Calculated effective hole mass and volume per atom for crystals that contain tin

For 9 crystals that contain tin, effective hole mass and volume per atom were calculated with PBE in SIESTA 5.4.2 and are given in the table.

<table>
<tr><th>crystal</th><th>structure</th><th>hole mass (mₑ)</th><th>volume per atom (Å³)</th></tr>
<tr><td>SnPb4Te4Se</td><td>Imm2</td><td>0.100</td><td>34.113</td></tr>
<tr><td>SnPb6Te6Se</td><td>R3m</td><td>0.152</td><td>34.670</td></tr>
<tr><td>Ba2SnO4</td><td>Pbam</td><td>1.610</td><td>17.534</td></tr>
<tr><td>Cd2GeSnO6</td><td>R3</td><td>2.146</td><td>12.050</td></tr>
<tr><td>SiGeSn2O8</td><td>Pm</td><td>1.896</td><td>10.963</td></tr>
<tr><td>SnC</td><td>zinc blende</td><td>0.151</td><td>16.873</td></tr>
<tr><td>ZrHfSnPb3O9</td><td>Cm</td><td>1.797</td><td>14.805</td></tr>
<tr><td>GeSnO3</td><td>Cm</td><td>0.794</td><td>14.596</td></tr>
<tr><td>Hf6SiSnO16</td><td>C2/m</td><td>2.461</td><td>12.211</td></tr>
</table>

A tendency showed between volume per atom and effective hole mass: as one rose, the other mostly fell. Hf6SiSnO16 and SiGeSn2O8 did not fit the tendency. Hf6SiSnO16 had the larger volume per atom, 12.211 Å³ against 10.963 Å³, and still the larger effective hole mass, 2.461 mₑ against 1.896 mₑ. The volume per atom ranged from 10.963 Å³ for SiGeSn2O8 to 34.670 Å³ for SnPb6Te6Se. With a volume per atom of 14.805 Å³, ZrHfSnPb3O9 was close to GeSnO3 at 14.596 Å³. In effective hole mass, however, the two stood apart, at 1.797 mₑ and 0.794 mₑ. Crystals that contain oxygen, 6 in all, averaged 13.693 Å³ in volume per atom, against 28.552 Å³ for the remaining ones.